## Summary of volume per atom and density in crystals that contain lutetium

Using the chgnet package with CHGNet 0.3.0, we computed volume per atom and density for 13 crystals that contain lutetium. The values follow. Mean atomic masses come directly from the formulas, not from the calculations.

```
crystal      structure  volume per atom (Å³)  mean atomic mass (u)  density (g/cm³)
Lu2C              R-3m                21.179                   121              9.5
LaLuO3            P3m1                14.746                    72              8.2
LaLu2BiO6           Pm                14.722                    79              9.0
LuCo2      cubic Laves                14.512                    98             11.2
LuNi4Sn          F-43m                14.181                    88             10.3
LuVPb2O6        P4/mmm                13.945                    74              8.8
LaLu2FeO6         Amm2                13.327                    64              8.0
LuYO3             P3m1                13.288                    62              7.8
LuBiO4          I4_1/a                13.069                    75              9.5
LaLu2AlO6         Amm2                12.915                    61              7.9
Lu2Si2O7          C2/m                12.696                    47              6.2
LuB2            P6/mmm                11.183                    66              9.7
LuH2          fluorite                10.594                    59              9.2
```

Where the density is higher, the mean atomic mass is usually higher too. An exception: LuB2 has the higher density (9.7 g/cm³ against 9.0 g/cm³ for LaLu2BiO6) but a lower mean atomic mass (66 u against 79 u).

Although the atoms of LaLu2BiO6 are heavier, LaLu2BiO6 is the less dense of the two. Its volume per atom, 14.722 Å³, exceeds that of LuB2, 11.183 Å³, and this accounts for the difference. Values of density run from 6.2 g/cm³ (Lu2Si2O7) up to 11.2 g/cm³ (LuCo2).